For 8 crystals that contain silver, the volume per atom, density and Fermi velocity were calculated with PBE. The calculations were performed with CP2K, and the results are collected in the table. The column for the mean atomic mass contains no calculated results, since this quantity is determined by the formula.

```
crystal  structure  volume per atom (Å³)  density (g/cm³)  mean atomic mass (u)  mean Fermi velocity (×10⁵ m/s)
AgIr       WC type                  15.9           15.703                150.05                             3.2
TaNbAg2     P4/mmm                  17.7           11.508                122.40                             4.7
TaAg          Cmmm                  17.8           13.459                144.41                             5.4
NbAg          Cmmm                  17.9            9.308                100.39                             5.5
AgMo       WC type                  16.7           10.141                101.91                             5.9
Mg2AgGe      F-43m                  19.7            4.833                 57.28                             8.4
AlAg         P-3m1                  17.2            6.516                 67.43                             9.0
AlAg          Cmmm                  17.3            6.477                 67.43                            10.7
```

- The Fermi velocities and densities in the table are broadly anticorrelated: crystals with a higher Fermi velocity mostly show a lower density.
- Counter to this tendency, the density of TaAg (13.459 g/cm³) is higher than that of TaNbAg2 (11.508 g/cm³), even though the Fermi velocity of TaAg is higher (5.4 ×10⁵ m/s vs 4.7 ×10⁵ m/s).
- The Fermi velocity is highest for AlAg (Cmmm) (10.7 ×10⁵ m/s) and lowest for AgIr (3.2 ×10⁵ m/s).